# Computed density, mean nearest-neighbour distance and density of states near the Fermi level for a set of crystals of space group P4/nmm that contain nitrogen

Here we look at 13 crystals of space group P4/nmm that contain nitrogen. Their density, mean nearest-neighbour distance and density of states near the Fermi level, as listed below, are results of calculations with PBEsol, performed in VASP. We should point out that the mean atomic mass is simply obtained from the formula and was not calculated.

| crystal | mean atomic mass (u) | density (g/cm³) | mean nearest-neighbour distance (Å) | DOS within 0.2 eV of the Fermi level (states/eV per atom) |
|---|---|---|---|---|
| HfTaN | 124.48 | 14.6 | 2.1877 | 0.5 |
| TaRuN | 98.68 | 13.9 | 2.1156 | 0.7 |
| La2AsN | 91.69 | 6.3 | 2.5381 | 0.2 |
| CrWN | 83.28 | 13.2 | 2.0486 | 0.5 |
| TaAlN | 73.98 | 9.5 | 2.2973 | 0.4 |
| NbRuN | 69.33 | 9.3 | 2.0336 | 0.7 |
| LaNiBN | 55.60 | 7.3 | 1.8779 | 0.4 |
| VRuN | 55.34 | 9.0 | 1.9994 | 0.8 |
| ZrTiN | 51.03 | 6.2 | 2.1180 | 0.8 |
| LaMgBN | 47.01 | 5.1 | 1.9562 | 0.3 |
| TiNbN2 | 42.20 | 7.0 | 2.1038 | 0.4 |
| CaGaN | 41.27 | 4.4 | 2.0270 | 0.1 |
| TiSiN2 | 25.99 | 4.9 | 1.8888 | 0.4 |

There is a general tendency for the mean atomic mass to be higher where the density is higher. The tendency does not hold for every pair. Compare NbRuN and La2AsN: NbRuN has the higher density (9.3 g/cm³ against 6.3 g/cm³), while its mean atomic mass is lower (69.33 u against 91.69 u). The comparison of La2AsN and NbRuN shows that heavier atoms do not always mean a higher density. The volume per atom of La2AsN is 24.046 Å³, while that of NbRuN is 12.405 Å³. Dividing mass by volume per atom, we find that the extra room taken by the atoms of La2AsN gives it the lower density. The density ranges from 4.4 g/cm³ for CaGaN to 14.6 g/cm³ for HfTaN.